For 14 crystals that contain titanium, the elastic constant C11 and elastic constant C33 were calculated with MACE-MPA-0, using MACE, and are collected in the table below.

```json
[
  {"crystal": "TiRuMo2N4 (P3m1)", "C11 (GPa)": 517, "C33 (GPa)": 635},
  {"crystal": "TiNb4N5 (I4/mmm)", "C11 (GPa)": 425, "C33 (GPa)": 450},
  {"crystal": "Ti2Co3Pt3 (R-3m)", "C11 (GPa)": 434, "C33 (GPa)": 428},
  {"crystal": "TiMo3N4 (R-3m)", "C11 (GPa)": 441, "C33 (GPa)": 404},
  {"crystal": "ZrTiWN3 (P3m1)", "C11 (GPa)": 362, "C33 (GPa)": 347},
  {"crystal": "TiNbCo9W (P4mm)", "C11 (GPa)": 339, "C33 (GPa)": 331},
  {"crystal": "TiTa2Co8W (P3m1)", "C11 (GPa)": 328, "C33 (GPa)": 313},
  {"crystal": "LiTiO3 (P4mm)", "C11 (GPa)": 233, "C33 (GPa)": 222},
  {"crystal": "Ti2AlGaO6 (R3)", "C11 (GPa)": 318, "C33 (GPa)": 220},
  {"crystal": "Ti2CuPt (P4mm)", "C11 (GPa)": 191, "C33 (GPa)": 217},
  {"crystal": "Ti2TaAlW4 (P4/mmm)", "C11 (GPa)": 271, "C33 (GPa)": 214},
  {"crystal": "Ti4AlInP2 (P-6m2)", "C11 (GPa)": 160, "C33 (GPa)": 177},
  {"crystal": "TiCdPd2 (P4/mmm)", "C11 (GPa)": 124, "C33 (GPa)": 122},
  {"crystal": "Sr2TiMoS6 (I4/m)", "C11 (GPa)": 108, "C33 (GPa)": 90}
]
```

Crystals with a higher elastic constant C11 tend to have a higher elastic constant C33 as well, though not without exception. The trend does not hold for TiMo3N4 and TiNb4N5. Although TiMo3N4 has the higher elastic constant C11, 441 GPa compared with 425 GPa, its elastic constant C33 of 404 GPa is lower than that of TiNb4N5, 450 GPa. With 635 GPa, the elastic constant C33 of TiRuMo2N4 is the highest in the table. The elastic constant C33 of Sr2TiMoS6, 90 GPa, is the lowest.

Calculations of this kind do not show whether all of these crystals can be made, and some of them exist only on paper.